### The calculated densities of states near the Fermi level of a set of crystals of space group Fm-3m

Using LDA in GPAW 26.7.0, we calculated the densities of states near the Fermi level of 11 crystals of space group Fm-3m, and the results are collected in the table below. The crystal structures had already been relaxed with PBEsol before these calculations were made. The figure for mean atomic mass is no product of the calculations: the formula fixes it.

| crystal | mean atomic mass (u) | DOS within 0.2 eV of the Fermi level (states/eV per atom) |
|---|---|---|
| CuHg3 | 166.3 | 0.332 |
| MnFePt6 | 160.2 | 0.902 |
| MnFePd6 | 93.7 | 0.872 |
| Hf2Ga6C | 87.5 | 0.608 |
| Zr2Ga6C | 68.1 | 0.574 |
| Cs2MoCl6 | 63.8 | 0.724 |
| Rb2WCl6 | 63.1 | 1.130 |
| Ti2Ga6C | 58.5 | 0.812 |
| AlCu3 | 54.4 | 0.263 |
| K2WCl6 | 52.7 | 1.042 |
| Ba2TiNbO6 | 51.1 | 0.215 |

The density of states near the Fermi level and the mean atomic mass show no clear relation to each other here. Rb2WCl6 has the highest density of states near the Fermi level in the table, 1.130 states/eV per atom, and Ba2TiNbO6 the lowest density of states near the Fermi level, 0.215 states/eV per atom.